The table that follows reports the volume per atom and band gap of 11 crystals of space group P6_3mc, each calculated with r2SCAN+rVV10 in VASP 6.6.1.

| crystal | volume per atom (Å³) | band gap (eV) |
|---|---|---|
| BaSrMg4 | 32.169 | 0.000 |
| SrSnSe3 | 29.068 | 0.000 |
| ZrS2 | 23.107 | 1.278 |
| TiS2 | 19.608 | 0.250 |
| TaBC2 | 10.577 | 0.462 |
| LaTeCl | 33.471 | 2.524 |
| SnSeS | 24.777 | 1.016 |
| MoSeS | 19.015 | 0.000 |
| ZrSiC2 | 13.261 | 1.086 |
| SrCaMg4 | 29.506 | 0.000 |
| HfS2 | 22.516 | 1.445 |

Of all the entries, LaTeCl reaches the largest volume per atom, 33.471 Å³, whereas TaBC2 shows the smallest, 10.577 Å³. The data give no clear sign that the band gap depends on the volume per atom in this set.

Along TiS2 19.608 Å³, ZrS2 23.107 Å³, HfS2 22.516 Å³, in which only one element changes down its group, the volume per atom follows no steady trend. Averaged over the 3 crystals that contain strontium, the volume per atom is 30.248 Å³, compared with 20.791 Å³ for the remaining ones.